### Computed density of states near the Fermi level, surface energy, work function and mean nearest-neighbour distance of films with (110) faces

For 12 films with (110) faces, the density of states near the Fermi level, surface energy, work function and mean nearest-neighbour distance given here were computed with PBEsol, using GPAW.

```
crystal,crystal structure,film,DOS within 0.2 eV of the Fermi level (states/eV per atom),surface energy (J/m²),work function (eV),mean nearest-neighbour distance (Å)
TaC(110),zinc blende,10.2 Å,0.422,2.480,4.1,2.0377
Al2CoCu(110),P4/mmm,6.0 Å,0.598,1.799,4.8,2.4544
Cu(110),fcc,8.8 Å,0.286,1.875,4.5,2.4677
MoSiGe(110),I4mm,4.6 Å,0.747,2.102,4.3,2.5167
TiNbSi2Ge2(110),F222,4.2 Å,0.476,1.550,4.5,2.5501
WMo2(110),I4/mmm,4.4 Å,0.967,3.146,4.5,2.5512
Ti2AlMo(110),Heusler,6.7 Å,1.116,2.276,4.5,2.6593
Li2ScAg2(110),C2/m,10.4 Å,0.561,1.036,2.8,2.6769
Li3Cd(110),Fm-3m,11.6 Å,0.492,0.655,3.4,2.7810
ScAg(110),CsCl type,12.0 Å,0.948,1.276,3.7,2.8585
NaScCdHg(110),P4mm,7.4 Å,0.995,0.810,3.3,2.9447
Cs(110),fcc,13.4 Å,1.183,0.081,2.0,5.3623
```

No crystal here exceeds Cs(110) in density of states near the Fermi level, and none falls below Cu(110), whose value of 0.286 states/eV per atom compares with 1.183 states/eV per atom for Cs(110). As a rule, though with exceptions, a crystal whose mean nearest-neighbour distance is larger also has a higher density of states near the Fermi level. Compare TiNbSi2Ge2(110) with Al2CoCu(110). The former has the larger mean nearest-neighbour distance, 2.5501 Å against 2.4544 Å, but its density of states near the Fermi level is lower, 0.476 states/eV per atom against 0.598 states/eV per atom. Li3Cd(110) is also an exception when set beside MoSiGe(110), because its mean nearest-neighbour distance of 2.7810 Å is larger than the 2.5167 Å of MoSiGe(110) while its density of states near the Fermi level of 0.492 states/eV per atom is lower than the 0.747 states/eV per atom of MoSiGe(110).